**Computed values of change in volume per atom, density of states near the Fermi level and distance to the site's neighbours for point defects in crystals that contain indium**

The table lists the change in volume per atom, density of states near the Fermi level and distance to the site's neighbours of 7 point defects in crystals that contain indium, calculated with r2SCAN in VASP 6.6.1.

| crystal | crystal structure | defect | change in volume (%) | DOS within 0.4 eV of the Fermi level (states/eV per atom) | mean distance to neighbours (Å) |
|---|---|---|---|---|---|
| InNi | CsCl type | Pb-doped, cell of 32 atoms | 0.853 | 0.46 | 2.725 |
| In3AsP2 | I4/mmm | 6.67% Pb | 0.911 | 0.46 | 2.878 |
| In2Au2BiSb | P-4m2 | 25% Sn | 0.780 | 0.40 | 2.854 |
| In2Pd2Bi | P3m1 | 8.33% Pb | 1.090 | 0.39 | 2.875 |
| AlInAs2 | P-3m1 | 5.56% Sn | 1.688 | 0.32 | 2.982 |
| In2Au | antifluorite | Si-doped, cell of 24 atoms | -1.307 | 0.31 | 2.682 |
| In4Sb2AsP | Cm | 12.5% Si, +3% biaxial strain in the (001) plane | -1.589 | 0.12 | 2.602 |

On the whole, a larger change in volume per atom goes with a larger distance to the site's neighbours. The tendency does not hold for Pb-doped InNi and In2Au2BiSb with 25% Sn. Although Pb-doped InNi has a larger change in volume per atom (0.853 %, compared with 0.780 %), its distance to the site's neighbours is smaller: 2.725 Å against 2.854 Å. The change in volume per atom ranges from -1.589 % for In4Sb2AsP with 12.5% Si to 1.688 % for AlInAs2 with 5.56% Sn.